### Calculated volume per atom and maximum atomic spin moment for crystals that contain thallium

The table below lists the volume per atom and maximum atomic spin moment of 14 crystals that contain thallium, calculated with PBE+U in VASP 6.6.1. The mean atomic mass in the table is not a calculated result but follows directly from the chemical formula.

| crystal | volume per atom (Å³) | max. spin moment of an atom (μB) | mean atomic mass (u) |
|---|---|---|---|
| CsVTlF6 (Imma) | 20.55 | 1.0 | 55.8 |
| VTlSi2O6 (C2/c) | 12.44 | 1.9 | 40.7 |
| TlCo2F6 (P1) | 14.47 | 2.8 | 48.5 |
| NaMnTlO4 (Cmcm) | 14.29 | 2.9 | 49.5 |
| LaTlFeO4 (Cmme) | 14.17 | 4.2 | 66.2 |
| MnTl2O2F (C2/m) | 16.57 | 4.6 | 85.8 |
| GaTl2CoF7 (Imma) | 15.98 | 2.8 | 60.9 |
| NaTl2NiF6 (Fm-3m) | 14.86 | 1.9 | 60.4 |
| LuTlNi6O8 (Pm-3) | 11.32 | 1.5 | 53.7 |
| VMn6TlO12 (C2/m) | 10.81 | 4.0 | 38.8 |
| MnTlOF3 (P2_1) | 14.98 | 4.3 | 55.4 |
| GdTlO2 (Pnma) | 18.32 | 6.8 | 98.4 |
| TlNi3O4 (I4/m) | 13.34 | 1.7 | 55.6 |
| VTl6O5 (I4mm) | 27.38 | 1.0 | 113.1 |

Of the crystals in the table, VTl6O5 has the largest volume per atom, at 27.38 Å³, and VMn6TlO12 has the smallest, at 10.81 Å³. Crystals with a larger volume per atom tend to have a higher mean atomic mass as well, though the trend is not strict. Compare MnTlOF3 with LaTlFeO4. The former has the larger volume per atom, 14.98 Å³ against 14.17 Å³, but its mean atomic mass is lower, 55.4 u against 66.2 u.